This table holds calculated lattice parameter a and heat capacity at 300 K for 12 crystals with the zinc-blende structure. The method was PET-OMAD-S, and the program was UPET.

| crystal | a (Å) | isobaric heat capacity at 300 K (J/(K·mol of atoms)) |
|---|---|---|
| GaSb | 6.1100 | 23.94 |
| ZnSe | 5.6351 | 23.77 |
| GaAs | 5.6639 | 23.44 |
| InP | 5.8803 | 22.64 |
| MgS | 5.6499 | 22.05 |
| GaP | 5.4384 | 22.01 |
| SnC | 5.0333 | 18.59 |
| BeS | 4.8397 | 18.19 |
| GaN | 4.4991 | 17.96 |
| BAs | 4.7778 | 17.41 |
| BP | 4.5189 | 15.13 |
| BN | 3.6046 | 8.53 |

The heat capacity at 300 K is highest for GaSb and lowest for BN. A higher heat capacity at 300 K tends to go with a larger lattice parameter a, though not without exceptions.

The tendency fails for ZnSe and InP: heat capacity at 300 K 23.77 J/(K·mol of atoms) against 22.64 J/(K·mol of atoms), lattice parameter a 5.6351 Å against 5.8803 Å. The crystal with the higher heat capacity at 300 K, ZnSe, has the smaller lattice parameter a. For GaN 17.96 J/(K·mol of atoms), GaP 22.01 J/(K·mol of atoms), GaAs 23.44 J/(K·mol of atoms), GaSb 23.94 J/(K·mol of atoms), which differ only in one element from the same group, the heat capacity at 300 K rises steadily. The heat capacity at 300 K averages 13.69 J/(K·mol of atoms) among the 3 crystals that contain boron and 21.40 J/(K·mol of atoms) among the rest.